The following table contains the lattice parameter a and minimum optical phonon frequency of 9 crystals with the half-Heusler structure that contain bismuth. None of the values are measured. They were obtained from calculations with r2SCAN in GPAW.

| crystal | a (Å) | min. optical phonon at Γ (cm⁻¹) |
|---|---|---|
| TiCoBi | 5.986 | 206.38 |
| HfCoBi | 6.152 | 150.28 |
| ZrCoBi | 6.183 | 177.16 |
| MgNiBi | 6.199 | 154.20 |
| LuNiBi | 6.352 | 132.24 |
| YNiBi | 6.447 | 148.40 |
| YPdBi | 6.688 | 128.43 |
| YPtBi | 6.702 | 111.79 |
| LiCdBi | 6.854 | 109.78 |

As a rule, though not without exceptions, the crystals whose minimum optical phonon frequency is higher are those whose lattice parameter a is smaller. A case that does not fit is that of ZrCoBi and HfCoBi. The minimum optical phonon frequency is 177.16 cm⁻¹ for ZrCoBi and 150.28 cm⁻¹ for HfCoBi, and the lattice parameter a is 6.183 Å and 6.152 Å, so the crystal with the higher minimum optical phonon frequency here has the larger lattice parameter a. Exchanging one element for its heavier neighbour in the same group does not shift the lattice parameter a consistently, as the series TiCoBi 5.986 Å, ZrCoBi 6.183 Å, HfCoBi 6.152 Å shows. In this set, LiCdBi stands at the top in lattice parameter a, with 6.854 Å, and TiCoBi at the bottom, with 5.986 Å.